## Table of change in volume per atom, distance to the site's neighbours and maximum atomic spin moment for point defects in crystals that contain niobium

The table lists the change in volume per atom, distance to the site's neighbours and maximum atomic spin moment of 6 point defects in crystals that contain niobium, calculated with PBE in Quantum ESPRESSO.

| crystal | crystal structure | defect | change in volume (%) | mean distance to neighbours (Å) | max. spin moment of an atom (μB) |
|---|---|---|---|---|---|
| TiNbRu2 | Heusler | 12.5% Mo | 0.23 | 2.81 | 0.152 |
| Ta2NbVO10 | Pm | 5% N | 0.39 | 2.01 | 0.515 |
| Y2TaNbO8 | C2 | 6.25% N | 0.59 | 1.98 | 0.518 |
| TaNbO5 | Pmc2_1 | 5% N | 0.61 | 2.01 | 0.582 |
| LaNbO4 | I4_1/a | Sr-doped, cell of 24 atoms | 0.91 | 2.59 | 0.071 |
| TaNbCo6 | P4/mmm | 16.7% Cu | 1.77 | 2.58 | 0.405 |

The largest distance to the site's neighbours in the table belongs to TiNbRu2 with 12.5% Mo (2.81 Å), the smallest to Y2TaNbO8 with 6.25% N (1.98 Å). Where the maximum atomic spin moment is larger, the distance to the site's neighbours is mostly smaller. The trend does not hold for TiNbRu2 with 12.5% Mo against Sr-doped LaNbO4. Although TiNbRu2 with 12.5% Mo has a larger maximum atomic spin moment, 0.152 μB compared with 0.071 μB, its distance to the site's neighbours of 2.81 Å is larger than the 2.59 Å of Sr-doped LaNbO4.